We compute the minimum optical phonon frequency, density of states near the Fermi level and mean nearest-neighbour distance of 8 crystals that contain lanthanum with r2SCAN, using the unnamed plane-wave code, and collect the results in the table below.

| crystal | min. optical phonon at Γ (cm⁻¹) | DOS within 0.2 eV of the Fermi level (states/eV per atom) | mean nearest-neighbour distance (Å) |
|---|---|---|---|
| LaAl3Au (I4mm) | 83.92 | 0.241 | 2.678 |
| LaAu2Si2 (I4/mmm) | 57.80 | 0.263 | 2.641 |
| LaPd2As2 (I4/mmm) | 35.04 | 0.300 | 2.689 |
| LaPtSb (P-6m2) | -38.64 | 0.370 | 2.888 |
| LaSi2 (I4_1/amd) | 106.76 | 0.430 | 2.605 |
| LaB2 (I4/mmm) | 124.23 | 0.512 | 1.932 |
| LaHg2 (P6/mmm) | 45.34 | 0.746 | 3.071 |
| La2CuPd (P4/mmm) | 47.54 | 0.857 | 3.164 |

The minimum optical phonon frequency and the mean nearest-neighbour distance run in opposite directions: where the minimum optical phonon frequency is higher, the mean nearest-neighbour distance is usually smaller. Compared with LaPd2As2, La2CuPd has a higher minimum optical phonon frequency (47.54 cm⁻¹ against 35.04 cm⁻¹), yet a larger mean nearest-neighbour distance (3.164 Å against 2.689 Å), contrary to the trend. Of all entries, La2CuPd shows the largest mean nearest-neighbour distance, at 3.164 Å, while LaB2 shows the smallest mean nearest-neighbour distance, at 1.932 Å.

We list imaginary phonon frequencies as negative numbers. Any negative entry therefore indicates that the structure is unstable in the form given.